Data on crystals that contain gallium: minimum optical phonon frequency and maximum zone-centre phonon frequency without LO shift

For 11 crystals that contain gallium, the minimum optical phonon frequency and maximum zone-centre phonon frequency without LO shift given here were obtained from PBEsol calculations carried out with the unnamed code.

| crystal | min. optical phonon at Γ (cm⁻¹) | max. phonon at Γ, no LO shift (cm⁻¹) |
|---|---|---|
| YSc2Ga2N5 (R-3m) | 77.2 | 639 |
| Ga7BAs8 (Pm) | 54.3 | 562 |
| AlGaRu2 (Heusler) | 173.5 | 323 |
| Al4GaN5 (R3m) | 109.2 | 838 |
| GaCuO2 (R-3m) | 130.5 | 705 |
| GaIn3As4 (R3m) | 35.5 | 247 |
| GaIn2SbAs2 (P3m1) | 32.8 | 215 |
| AlGaAu2O4 (R-3m) | 55.8 | 715 |
| GaCuW2O8 (P2) | 95.2 | 851 |
| Ti2Ga6C (Fm-3m) | -198.4 | 307 |
| ThGa2 (P6/mmm) | 39.3 | 266 |

In general, a higher minimum optical phonon frequency goes along with a higher maximum zone-centre phonon frequency without LO shift in this set. The tendency does not hold for every pair. AlGaRu2 has the higher minimum optical phonon frequency (173.5 cm⁻¹ against 55.8 cm⁻¹ for AlGaAu2O4), yet its maximum zone-centre phonon frequency without LO shift of 323 cm⁻¹ is lower than that of AlGaAu2O4, at 715 cm⁻¹. The phonon frequencies are listed with imaginary values written as negative numbers, so any negative entry shows that the structure is unstable in this form.